For each of 10 crystals of three elements, the longitudinal speed of sound, shear modulus, density and elastic constant C44 were calculated with PET-OMat-S+D3(BJ) in UPET and entered in the table below.

| crystal | structure | longitudinal speed of sound (km/s) | shear modulus (GPa) | density (g/cm³) | C44 (GPa) |
|---|---|---|---|---|---|
| Ca6GeO8 | Fm-3m | 7.641 | 72 | 3.511 | 68.42 |
| Ga4InAs5 | I-4 | 4.489 | 34 | 5.319 | 44.00 |
| CdHg4Te5 | I-4m2 | 2.840 | 14 | 7.349 | 20.60 |
| Sc2AlN3 | R3 | 8.073 | 62 | 3.588 | 127.27 |
| Ga5Sb4As | I-4 | 4.150 | 31 | 5.494 | 40.83 |
| GaIn2As3 | I-4m2 | 4.143 | 27 | 5.444 | 36.95 |
| SnSO | P2_13 | 4.782 | 22 | 5.830 | 18.72 |
| ZrSO | P2_13 | 6.434 | 52 | 5.008 | 54.45 |
| KHgSb | P6_3/mmc | 2.766 | 15 | 5.941 | 10.31 |
| Y2InN3 | P-3m1 | 6.573 | 95 | 6.715 | 85.30 |

No crystal in the table exceeds Sc2AlN3 in elastic constant C44 (127.27 GPa), and none falls below KHgSb (10.31 GPa). The shear modulus and the elastic constant C44 broadly go together: crystals whose shear modulus is higher mostly have a higher elastic constant C44. Ca6GeO8 and Sc2AlN3 do not fit the pattern. With 72 GPa, Ca6GeO8 has a higher shear modulus than Sc2AlN3 with 62 GPa, yet the elastic constant C44 of Ca6GeO8 (68.42 GPa) is lower than that of Sc2AlN3 (127.27 GPa).